# Table of change in volume per atom and distance to the site's neighbours: point defects in crystals that contain germanium

The following table gives change in volume per atom and distance to the site's neighbours for 15 point defects in crystals that contain germanium. These are calculated values, obtained with UPET at the PET-MAD-S 1.6 level.

| crystal | crystal structure | defect | change in volume (%) | mean distance to neighbours (Å) |
|---|---|---|---|---|
| Ni8Si7Ge | Cm | 6.25% Ag | 2.5 | 2.595 |
| Pt3IrSi2Ge2 | Pm | 12.5% As | 0.3 | 2.718 |
| Si8GeC7 | Pm | 14.3% B | 2.6 | 2.006 |
| WMoSi3Ge | P4mm | 16.7% Zn, +2% biaxial strain in the (001) plane | 1.2 | 2.680 |
| MoSiGe | Pmn2_1 | 12.5% W | 0.0 | 2.630 |
| CaSiGe | R3m | 6.25% Sb | 0.8 | 2.641 |
| Si9Ge | Cm | 5.56% B | -4.3 | 2.070 |
| SiGe2Sn | P3m1 | 11.1% Sb | 0.3 | 2.626 |
| Pt4Si3Ge | Pm | 8.33% Zn | -0.1 | 2.687 |
| SiGe7 | R3m | Al-doped, cell of 32 atoms | 0.7 | 2.442 |
| Ti4Co7Ge6 | Im-3m | 7.14% Ru | 1.2 | 2.447 |
| HfGe2SnO8 | I-4 | 12.5% F | 7.3 | 2.079 |
| Si3Ge5Sn2 | Cm | Ga-doped, cell of 30 atoms | 0.4 | 2.450 |
| Ge2Sn2C | Cm | 25% In | 0.0 | 2.259 |
| Ge7SnC4 | Cm | Al-doped, cell of 36 atoms | 0.0 | 2.072 |

For distance to the site's neighbours, the extremes are Pt3IrSi2Ge2 with 12.5% As at 2.718 Å and Si8GeC7 with 14.3% B at 2.006 Å, the former being the largest and the latter the smallest in the table. The change in volume per atom and the distance to the site's neighbours do not appear to be related in any consistent way here.